Here we turn to 18 films that contain phosphorus. Their electron affinity, mean nearest-neighbour distance, surface energy and band gap, as listed in the table, come from calculations with PBEsol performed in the unnamed code.

| crystal | crystal structure | film | electron affinity (eV) | mean nearest-neighbour distance (Å) | surface energy (J/m²) | band gap (eV) |
|---|---|---|---|---|---|---|
| In5Sb2AsP2(11-20) | R3m | 4.4 Å | 3.662 | 2.5822 | 0.40 | 1.43 |
| Ga3Bi2P(100) | Imm2 | 4.2 Å | 3.724 | 2.4440 | 0.39 | 0.97 |
| AsP(11-20) | R3m | 9.1 Å | 4.825 | 2.3039 | 0.62 | 0.15 |
| AlGa4P2N3(11-20) | R3m | 6.8 Å | 4.046 | 2.0040 | 0.66 | 1.27 |
| AlGaInP3(010) | Imm2 | 5.9 Å | 5.002 | 2.3885 | 0.90 | 0.34 |
| In4AsP3(11-20) | P3m1 | 6.3 Å | 4.283 | 2.5353 | 0.62 | 1.15 |
| HgP4(010) | P2_1/c | 7.8 Å | 4.523 | 2.2679 | 0.71 | 0.32 |
| RuP4(001) | P-1 | 11.6 Å | 4.796 | 2.2139 | 1.70 | 0.20 |
| Ga2In3As2P3(11-20) | R3m | 6.1 Å | 4.745 | 2.4688 | 0.68 | 0.40 |
| Al2In2P3N(11-20) | P3m1 | 7.7 Å | 4.280 | 2.2510 | 0.69 | 1.18 |
| AlIn4As2P3(11-20) | R3m | 6.2 Å | 4.697 | 2.4952 | 0.67 | 0.52 |
| Ag3PSe4(100) | Pmn2_1 | 15.7 Å | 4.458 | 2.3607 | 0.29 | 0.77 |
| GaAlP2(11-20) | R3m | 9.6 Å | 4.642 | 2.3394 | 0.95 | 0.89 |
| NiP2(001) | Pa-3 | 5.4 Å | 4.799 | 2.1343 | 1.15 | 0.20 |
| AlP(11-20) | wurtzite | 17.4 Å | 3.963 | 2.3463 | 0.91 | 1.73 |
| GaIn3P4(010) | Cm | 6.1 Å | 4.756 | 2.4400 | 0.75 | 0.50 |
| In3AsP2(100) | Imm2 | 4.2 Å | 3.651 | 2.5062 | 0.53 | 1.64 |
| Ga2In2BiP3(010) | Cm | 6.1 Å | 4.638 | 2.4519 | 0.56 | 0.18 |

The band gap ranges from 0.15 eV for AsP(11-20) to 1.73 eV for AlP(11-20). Where the electron affinity is larger, the band gap is usually smaller. The tendency is not without exceptions. Thus AlGaInP3(010) has a larger electron affinity than Ga2In2BiP3(010) (5.002 eV against 4.638 eV), yet its band gap is larger: 0.34 eV compared with 0.18 eV. In the case of AlIn4As2P3(11-20) and HgP4(010), the trend fails as well. With 4.697 eV, the electron affinity of AlIn4As2P3(11-20) is larger than that of HgP4(010) (4.523 eV), whereas the band gap of AlIn4As2P3(11-20), at 0.52 eV, is larger than the 0.32 eV of HgP4(010).